Crystals that contain germanium and their band gaps

We report the band gaps of 10 crystals that contain germanium. The values were obtained from PBEsol+D3(BJ) calculations in GPAW. Before these calculations, the structures were relaxed with HSE06, which is a different method. The column for mean atomic mass is derived from the formula, not from the calculations.

```
crystal       structure  band gap (eV)  mean atomic mass (u)
Zn2Cu4SiGeS8         C2            0.9                 46.38
Mg2GeSnO6          C2/m            2.5                 33.59
BaGeF6             R-3m            5.9                 40.49
GeS2           P4_12_12            1.8                 45.58
GeSe2          P4_12_12            1.1                 76.86
MgGeO3             Cmcm            2.9                 28.99
GeTe2          P4_12_12            0.4                109.28
GePb3O4            I4mm            1.3                 94.78
Cu4SiGeS6            P1            0.6                 45.60
In2Ge2O7           C2/m            2.1                 44.26
```

The largest band gap in the table belongs to BaGeF6, at 5.9 eV, and the smallest band gap to GeTe2, at 0.4 eV. On the whole, the mean atomic mass and the band gap move in opposite directions, with a higher mean atomic mass mostly matching a smaller band gap. GePb3O4 and Cu4SiGeS6 run against this tendency. GePb3O4 has the higher mean atomic mass of the two (94.78 u against 45.60 u), yet its band gap is larger (1.3 eV against 0.6 eV). Moving one element down its group gives the series GeS2 1.8 eV, GeSe2 1.1 eV, GeTe2 0.4 eV, and the band gap drops at every step.